Crystals that contain indium: calculated effective electron masses

Using GPAW at the PBE level, we calculated the effective electron masses of 12 crystals that contain indium. The results are tabulated below. Before these calculations, all structures had been relaxed with PBEsol. The calculations do not produce the mean atomic mass, which is determined by the formula of each crystal.

```
crystal              electron mass (mₑ)  mean atomic mass (u)
AlInCu2O4 (P2/m)                   0.55                  41.6
Sc2AlInN4 (P2/m)                   0.51                  36.0
GaInCu2O4 (P2/m)                   0.46                  47.0
GaInB2N4 (I-4)                     0.41                  32.8
ScInN2 (Cm)                        0.19                  46.9
YAlGaInN4 (Cm)                     0.19                  44.6
AlGaIn2S6 (R3)                     0.11                  51.9
SrLiAlIn2P4 (P-42m)                0.10                  52.8
GaInS3 (R3c)                       0.08                  56.1
GaInN2 (P-4m2)                     0.06                  53.1
Ga2In2SbP3 (Fmm2)                  0.05                  73.0
AlGa2In2As5 (P1)                   0.03                  77.1
```

On the whole, the mean atomic mass tends to fall as the effective electron mass rises. For AlInCu2O4 and GaInB2N4 the pattern is reversed: AlInCu2O4 has the larger effective electron mass (0.55 mₑ vs 0.41 mₑ) but the higher mean atomic mass (41.6 u vs 32.8 u). Another such case is GaInCu2O4. Its effective electron mass is larger than that of YAlGaInN4 (0.46 mₑ and 0.19 mₑ respectively), yet its mean atomic mass is higher (47.0 u as opposed to 44.6 u). Of the crystals listed, AlInCu2O4 has the largest effective electron mass (0.55 mₑ) and AlGa2In2As5 the smallest (0.03 mₑ).